## Electronic permittivity, Young's modulus, elastic constant C13 and effective electron mass of crystals of space group P4/mmm that contain oxygen

The table lists electronic permittivity, Young's modulus, elastic constant C13 and effective electron mass for 12 crystals of space group P4/mmm that contain oxygen, all calculated at the PBEsol level with VASP.

| crystal | electronic relative permittivity | Young's modulus (GPa) | C13 (GPa) | electron mass (mₑ) |
|---|---|---|---|---|
| MgZrAl2O6 | 5.2 | 307 | 118 | 0.658 |
| BaZrAl2O6 | 5.6 | 325 | 111 | 0.577 |
| BaCaTi2O6 | 6.5 | 260 | 104 | 0.549 |
| BaSn2PbO6 | 5.4 | 226 | 91 | 0.223 |
| RbLaSn2O6 | 4.8 | 228 | 91 | 0.199 |
| CsKNb2O6 | 7.1 | 291 | 86 | 0.377 |
| BaSrHf2O6 | 4.6 | 265 | 81 | 0.456 |
| K3Ta2NbO9 | 5.9 | 312 | 78 | 0.396 |
| Ba2HfPbO6 | 5.3 | 217 | 76 | 0.181 |
| Sr2ZrHfO6 | 4.5 | 251 | 76 | 0.482 |
| RbHf2InO6 | 4.4 | 197 | 48 | 0.435 |
| RbHf2GaO6 | 4.2 | 210 | 46 | 0.440 |

Sorting by Young's modulus puts the crystals roughly, but not strictly, in order of rising elastic constant C13. Not every pair fits. K3Ta2NbO9 has 312 GPa for the Young's modulus and BaCaTi2O6 has 260 GPa, but the elastic constant C13 of K3Ta2NbO9 (78 GPa) is lower than that of BaCaTi2O6 (104 GPa). Mean Young's modulus: 212 GPa for the 3 crystals that contain rubidium, 273 GPa for all others.